# Films with (11-20) faces: work function and density of states near the Fermi level

We calculate the work function and density of states near the Fermi level of 14 films with (11-20) faces with WC, using SIESTA, and collect the results below. The crystal structures come from an earlier relaxation with PBE.

| crystal | crystal structure | film | work function (eV) | DOS within 0.2 eV of the Fermi level (states/eV per atom) |
|---|---|---|---|---|
| Fe2TeSe(11-20) | P-6m2 | 6.0 Å | 5.0 | 1.0 |
| PtTe(11-20) | R-3m | 7.9 Å | 4.9 | 0.5 |
| MoSi3C4(11-20) | P3m1 | 7.8 Å | 4.7 | 0.3 |
| MgPtO2(11-20) | R-3m | 5.9 Å | 4.6 | 1.1 |
| ZnCo3Si5(11-20) | P3m1 | 7.6 Å | 4.5 | 0.5 |
| TaN(11-20) | WC type | 8.9 Å | 4.2 | 0.5 |
| Mn2BiSb(11-20) | P-6m2 | 8.4 Å | 4.2 | 0.6 |
| InAg(11-20) | WC type | 6.5 Å | 4.0 | 0.4 |
| TiNb3C2N2(11-20) | P-6m2 | 7.6 Å | 3.6 | 0.7 |
| TaCu(11-20) | R-3m | 7.0 Å | 3.4 | 0.8 |
| SrAu2(11-20) | P6/mmm | 12.0 Å | 3.4 | 0.3 |
| Ti2CN(11-20) | R-3m | 7.6 Å | 3.4 | 0.3 |
| ZrHfN2(11-20) | P-6m2 | 6.3 Å | 3.2 | 0.6 |
| BaNa9(11-20) | P-6m2 | 7.8 Å | 1.7 | 0.5 |

At 5.0 eV, the work function of Fe2TeSe(11-20) is the largest in the set. BaNa9(11-20) has the smallest, 1.7 eV. Across the table, the density of states near the Fermi level and the work function vary without a clear connection.